What follows is a set of 12 point defects in crystals that contain arsenic, with the change in volume per atom and distance to the site's neighbours of each worked out by calculation with PBE+D3 in CP2K.

| crystal | crystal structure | defect | change in volume (%) | mean distance to neighbours (Å) |
|---|---|---|---|---|
| GaInAs2 | R3m | 25% Zn, −1% biaxial strain in the (0001) plane | -1.818 | 2.46 |
| NaAlAsI | Fmmm | 12.5% Se, +1% biaxial strain in the (010) plane | -1.068 | 2.49 |
| AlInSbAs | R3m | Ge-doped, cell of 28 atoms | -0.552 | 2.56 |
| Al3Ga2As5 | R3m | Si-doped, cell of 30 atoms | 0.038 | 2.43 |
| AlIn2Sb2As | Imm2 | 10% Se, −4.5% biaxial strain in the (001) plane | 0.447 | 2.75 |
| Al4AsP3 | Amm2 | Te-doped, −1.2% biaxial strain in the (001) plane, cell of 32 atoms | 0.655 | 2.64 |
| Cu3AsS4 | Pmn2_1 | Cl-doped, cell of 32 atoms | 1.300 | 2.49 |
| GaIn2As3 | P3m1 | 5.56% Te | 2.079 | 2.90 |
| Cu3AsSe4 | I-42m | 16.7% Zn | 2.144 | 2.47 |
| K2SnAs2S6 | P-3 | 5.56% Cl | 2.301 | 2.77 |
| GaAlAs2 | Cm | 25% Se, −0.8% biaxial strain in the (100) plane | 2.621 | 2.54 |
| Al4AsN3 | P-43m | P-doped, cell of 32 atoms | 3.258 | 2.38 |

In this table, the distance to the site's neighbours does not rise or fall in any consistent way with the change in volume per atom. No crystal in the table has a change in volume per atom above that of P-doped Al4AsN3, which comes to 3.258 %, and none falls below that of GaInAs2 with 25% Zn, at -1.818 %.